**Density and volume per atom of crystals of space group Pn-3m**

This table covers 9 crystals of space group Pn-3m. Their density and volume per atom were calculated in MACE at the MACE-MPA-0 level. Unlike the other columns, the mean atomic mass follows directly from the formula.

```
crystal  density (g/cm³)  volume per atom (Å³)  mean atomic mass (u)
Na3LiO2             2.24                  13.3                  18.0
K3LiO2              2.14                  20.2                  26.0
LiCu3O2             5.80                  11.0                  38.3
Zn3P2               4.61                  18.6                  51.6
Cu2S                4.33                  20.4                  53.1
Mg3Sb2              3.51                  29.9                  63.3
Ag2S                5.05                  27.2                  82.6
Sn3P2               4.91                  28.3                  83.6
Sn3As2              5.45                  30.8                 101.2
```

- As the volume per atom rises, the mean atomic mass mostly rises too, though not in every case.
- Compare Na3LiO2 and LiCu3O2: Na3LiO2 has the larger volume per atom, 13.3 Å³ against 11.0 Å³, yet its mean atomic mass of 18.0 u is lower than the 38.3 u found for LiCu3O2.
- The largest volume per atom in the table belongs to Sn3As2 (30.8 Å³), the smallest to LiCu3O2 (11.0 Å³).
- Averaged over the 3 entries that contain oxygen, the volume per atom is 14.8 Å³. For the rest it is 25.9 Å³.